Using PBE+D4 in CP2K, we calculated the density, volume per atom and elastic constant C12 of 6 elemental crystals, and the results are listed below.

| crystal | structure | density (g/cm³) | volume per atom (Å³) | C12 (GPa) |
|---|---|---|---|---|
| Na | bcc | 1.0 | 37.483 | 7.30 |
| Se | P3_121 | 5.4 | 24.300 | 10.21 |
| Ba | bcc | 3.6 | 62.862 | 8.01 |
| Te | P3_221 | 6.5 | 32.706 | 12.26 |
| Sr | bcc | 2.6 | 55.803 | 11.95 |
| Te | P3_121 | 6.5 | 32.688 | 13.70 |

On the whole, elastic constant C12 and density go together here: where the elastic constant C12 is higher, the density is usually higher too. Exceptions exist. Take Sr: its elastic constant C12, 11.95 GPa, is higher than that of Se, 10.21 GPa. Yet its density, 2.6 g/cm³, is lower than that of Se, 5.4 g/cm³. The highest elastic constant C12 in the table belongs to Te (P3_121) (13.70 GPa). The lowest elastic constant C12 belongs to Na (7.30 GPa).